Notes on crystals of space group I-4m2: Debye temperature, lattice parameter c and band gap

The following 7 crystals of space group I-4m2 were calculated with PBE+D3(BJ). The program was CP2K. The table shows their Debye temperature, lattice parameter c and band gap. The column for mean atomic mass is taken from the formula alone, not from the calculations.

```
crystal,elastic Debye temperature (K),c (Å),band gap (eV),mean atomic mass (u)
Cd3SeS2,194.59,17.8632,0.8,80
AlIn2As3,271.09,17.9340,0.2,80
Al3As2N,452.55,15.2019,0.3,41
Al3As2P,430.69,16.7883,1.5,44
GaIn2N3,419.31,14.7115,0.0,57
Zn3SeS2,315.58,16.4295,1.7,57
In3As2N,246.26,17.1349,0.0,85
```

The Debye temperature spans a range from 194.59 K for Cd3SeS2 to 452.55 K for Al3As2N. Crystals with a higher Debye temperature tend to have a lower mean atomic mass. The rule is not strict. Compare In3As2N and Cd3SeS2. The Debye temperature of In3As2N is higher, at 246.26 K against 194.59 K. Yet its mean atomic mass is higher: 85 u against 80 u. Of the crystals listed, 3 contain aluminium. Their mean Debye temperature is 384.78 K. The mean for the remainder is 293.94 K.